## Computed values: defect formation energy and gap between filled and empty levels of point defects in crystals that contain zinc

Below are the defect formation energy and gap between filled and empty levels of 10 point defects in crystals that contain zinc. We calculated them with PBE, using SIESTA 5.4.2.

```
crystal     crystal structure                                             defect  defect formation energy (eV)  gap between filled and empty levels (eV)
Sc2ZnO4                   R3m         Sc vacancy (5-fold site), cell of 27 atoms                        12.136                                      0.00
ZnIn2O4                spinel                       Zn vacancy, cell of 27 atoms                         6.394                                      0.00
HgZnTe2                   R3m                       Zn vacancy, cell of 27 atoms                         2.115                                      0.00
Zn2TeSe                  P3m1                  Te interstitial, cell of 37 atoms                         2.800                                      0.49
Zn4TeSe2S                P3m1                   S interstitial, cell of 33 atoms                         1.155                                      0.70
Zn5CdSe2S4               P3m1  Se-on-Zn antisite (site 5 of 5), cell of 36 atoms                         3.422                                      0.82
MgZn4O5                   R3m          O vacancy (site 1 of 5), cell of 29 atoms                         4.710                                      0.83
Mg2ZnCdTe4               P3m1                Zn-on-Cd antisite, cell of 32 atoms                         0.131                                      1.31
ZnCd3S4                  P3m1                Cd-on-Zn antisite, cell of 32 atoms                         0.163                                      1.39
Mg2ZnO3                 P-3m1                Mg-on-Zn antisite, cell of 24 atoms                        −2.709                                      3.09
```

Take the averages. The 3 crystals that contain magnesium come to 1.74 eV in gap between filled and empty levels, and the rest to 0.49 eV. Here defect formation energy and gap between filled and empty levels mostly move in opposite directions. A higher defect formation energy usually comes with a smaller gap between filled and empty levels. Compare the O vacancy in MgZn4O5 and the Zn vacancy in HgZnTe2. The O vacancy in MgZn4O5 has the higher defect formation energy, 4.710 eV against 2.115 eV. But its gap between filled and empty levels, 0.83 eV, is larger than the 0.00 eV of the Zn vacancy in HgZnTe2.

The defect energies are for neutral defects. Atoms added or removed come from, or go to, the pure elements.